Listed below are the lattice parameter c, lattice parameter b, density and Fermi velocity of 8 crystals of space group P2/m that contain platinum, as calculated in Quantum ESPRESSO 7.5 with PBEsol.

```
crystal,c (Å),b (Å),density (g/cm³),mean Fermi velocity (×10⁵ m/s)
FeNi2Pt,4.432,2.61,12.743,2.9
CoNiPdPt,4.627,2.66,13.485,2.7
Ni2PdPt,4.620,2.66,13.532,2.6
FeNiPt2,4.650,2.69,15.798,3.5
CoPd2Pt,4.664,2.71,13.994,2.8
AlCu2Pt,4.509,2.77,11.180,6.6
AgAuPt2,4.953,2.78,18.337,6.3
Al2CuPt,4.794,2.82,9.350,7.4
```

- The highest Fermi velocity in the table belongs to Al2CuPt, at 7.4 ×10⁵ m/s, while the lowest is that of Ni2PdPt, at 2.6 ×10⁵ m/s.
- Crystals with a larger lattice parameter b tend to have a higher Fermi velocity as well, although the relation is not strict.
- CoNiPdPt departs from this tendency: its lattice parameter b is larger than that of FeNi2Pt (2.66 Å against 2.61 Å), yet its Fermi velocity is lower (2.7 ×10⁵ m/s against 2.9 ×10⁵ m/s).
- Among the 4 crystals that contain nickel, the Fermi velocity averages 2.9 ×10⁵ m/s, whereas the remaining crystals average 5.8 ×10⁵ m/s.